### Point defects in crystals that contain sulfur and their gap between filled and empty levels, defect formation energy and maximum shift of a host atom

The gap between filled and empty levels, defect formation energy and maximum shift of a host atom of 19 point defects in crystals that contain sulfur were computed with PBE in the unnamed code. The table collects the results.

| crystal | crystal structure | defect | gap between filled and empty levels (eV) | defect formation energy (eV) | max. shift of a host atom (Å) |
|---|---|---|---|---|---|
| ZnCd3Se3S | R3m | Se vacancy, cell of 31 atoms | 1.423 | 2.50 | 0.7 |
| Zr2TeSeS2 | – | Te-on-Se antisite, sheet, cell of 36 atoms | 0.031 | 0.70 | 0.0 |
| Pb7SeS6 | C2/m | S vacancy (site 2 of 3), cell of 27 atoms | 0.353 | 2.10 | 0.1 |
| FeBiSO2 | P4mm | Bi-on-Fe antisite, cell of 30 atoms | 0.083 | 1.61 | 0.5 |
| KCrP2S7 | C2 | S interstitial, cell of 34 atoms | 1.079 | 0.77 | 1.3 |
| MgS | rock salt | S vacancy, cell of 53 atoms | 1.243 | 1.29 | 0.1 |
| GeS | – | Ge-on-S antisite, sheet, cell of 32 atoms | 0.719 | 2.69 | 0.4 |
| Sn4TeSe2S5 | Cm | S vacancy (site 4 of 4), cell of 23 atoms | 0.000 | 1.01 | 0.6 |
| Zn7HgSe2S6 | Cm | Zn-on-S antisite (site 5 of 6), cell of 32 atoms | 0.102 | 4.16 | 0.3 |
| MgZn5S6 | Cm | S vacancy (site 4 of 6), cell of 35 atoms | 2.133 | 3.64 | 0.6 |
| AlCuSeS | Cm | Se-on-S antisite, −2.25% biaxial strain in the (11-20) plane, cell of 36 atoms | 0.026 | 0.51 | 0.1 |
| WS2 | – | S-on-W antisite, sheet, cell of 36 atoms | 0.497 | 7.23 | 0.1 |
| Pb4TeSeS2 | R3m | Se-on-Te antisite, cell of 32 atoms | 0.408 | -0.32 | 0.1 |
| Pb3Se2S | Immm | S interstitial, cell of 31 atoms | 0.429 | 1.06 | 1.0 |
| SnS2 | I-42d | H interstitial, cell of 31 atoms | 0.000 | 0.86 | 0.5 |
| Sc3BiTe3Se2S | – | Se vacancy (next to 2 Bi and 4 Sc), sheet, cell of 19 atoms | 0.134 | 2.99 | 0.4 |
| RbK5S6 | Amm2 | S vacancy (site 1 of 2), cell of 35 atoms | 1.503 | 1.00 | 0.6 |
| ZnCdSeS | P3m1 | Se-on-S antisite, cell of 36 atoms | 0.613 | 0.02 | 0.1 |
| Be4Se3S | P-43m | O interstitial, cell of 65 atoms | 2.303 | -0.29 | 0.7 |

The defect formation energy is highest for the S-on-W antisite in WS2 and lowest for the Se-on-Te antisite in Pb4TeSeS2. The gap between filled and empty levels shows no clear trend with the defect formation energy. Although the S vacancy in Sn4TeSe2S5 and the S vacancy in RbK5S6 have similar defect formation energies, 1.01 eV and 1.00 eV, their gaps between filled and empty levels of 0.000 eV and 1.503 eV are clearly different.